We calculated the maximum shift of a host atom, defect formation energy and outward shift of the neighbours of 11 point defects in crystals that contain silicon with PBEsol in the unnamed plane-wave code, and the table collects the results.

```
crystal      crystal structure                                                                  defect  max. shift of a host atom (Å)  defect formation energy (eV)  mean outward shift of neighbours (Å)
Si4SnC5                     Cm                              Si vacancy (site 3 of 4), cell of 29 atoms                           0.24                           8.0                                 0.220
TiVSi2Ge2                 F222                                     Ge-on-Ti antisite, cell of 36 atoms                           0.11                           4.7                                 0.066
W2MoSi4Ge2                  Cm  Mo-on-Ge antisite (next to 3 Ge, 3 Mo, 2 Si and 2 W), cell of 27 atoms                           0.07                           2.6                                -0.006
Co3IrSi4                    R3              Si vacancy (next to 6 Co, 1 Ir and 6 Si), cell of 31 atoms                           0.11                           2.6                                -0.012
HfReSi                   P-62m                              Si vacancy (9-fold site), cell of 26 atoms                           0.05                           4.5                                -0.013
ThSi2                 I4_1/amd                                            Th vacancy, cell of 29 atoms                           0.05                           4.0                                -0.036
ZrTiCoSi2                I-4m2                                     Co-on-Si antisite, cell of 25 atoms                           0.31                          -0.3                                -0.065
CoNi2Si6                  Immm                                            Ni vacancy, cell of 35 atoms                           0.13                           2.7                                -0.110
ZrSi2                     Cmcm                                            Zr vacancy, cell of 53 atoms                           0.21                           1.4                                -0.133
Ti4Ni3PtSi4                 Pm                              Ni vacancy (site 1 of 3), cell of 23 atoms                           0.18                           2.5                                -0.165
Si2Ge9C                   P3m1                              Ge vacancy (site 2 of 9), cell of 47 atoms                           0.67                           2.5                                -0.398
```

Crystals with a larger outward shift of the neighbours mostly have a higher defect formation energy as well. The Mo-on-Ge antisite in W2MoSi4Ge2 and the Th vacancy in ThSi2 go against this tendency: the Mo-on-Ge antisite in W2MoSi4Ge2 has the larger outward shift of the neighbours (-0.006 Å against -0.036 Å), yet its defect formation energy, 2.6 eV, is lower than that of the Th vacancy in ThSi2, 4.0 eV. The largest outward shift of the neighbours belongs to the Si vacancy in Si4SnC5, at 0.220 Å. The smallest belongs to the Ge vacancy in Si2Ge9C, at -0.398 Å. Only neutral defects appear, and their energies are taken relative to the pure elements.